For 11 films that contain aluminium, this entry gives band gap, electron affinity and ionisation energy as obtained from rev-vdW-DF2 calculations in VASP. The geometries used here come from an earlier relaxation with PBEsol.

| crystal | crystal structure | film | band gap (eV) | electron affinity (eV) | ionisation energy (eV) |
|---|---|---|---|---|---|
| AlInO3(11-20) | R3c | 10.3 Å | 1.85 | 5.0 | 6.857 |
| YAl2N3(110) | Cmc2_1 | 10.0 Å | 1.81 | 2.2 | 4.008 |
| AlInSbP(11-20) | R3m | 10.5 Å | 0.33 | 4.5 | 4.864 |
| Al4AsP3(010) | Cm | 9.8 Å | 0.94 | 4.8 | 5.770 |
| ScAlN2(11-20) | R-3m | 9.1 Å | 0.91 | 3.1 | 4.010 |
| Al4C3(11-20) | R-3m | 5.0 Å | 0.26 | 4.6 | 4.835 |
| GaAlN2(11-20) | P3m1 | 9.4 Å | 2.27 | 3.8 | 6.048 |
| Al2O3(0001) | R-3c | 13.0 Å | 4.75 | 2.1 | 6.881 |
| ScAlInN3(11-20) | P3m1 | 9.4 Å | 0.40 | 4.1 | 4.447 |
| AlGa2As3(100) | Imm2 | 10.1 Å | 0.74 | 4.5 | 5.207 |
| LiAlS2(11-20) | P3m1 | 11.3 Å | 2.41 | 3.8 | 6.204 |

Al2O3(0001) shows the highest ionisation energy in the table (6.881 eV), while YAl2N3(110) shows the lowest (4.008 eV). In most cases, a crystal whose band gap is larger also has a higher ionisation energy. Compared with AlInSbP(11-20), YAl2N3(110) has a larger band gap, 1.81 eV against 0.33 eV. Even so, its ionisation energy of 4.008 eV is lower than that of AlInSbP(11-20), 4.864 eV. A mean ionisation energy of 4.628 eV holds for the 4 crystals that contain nitrogen. For the remaining crystals it is 5.803 eV.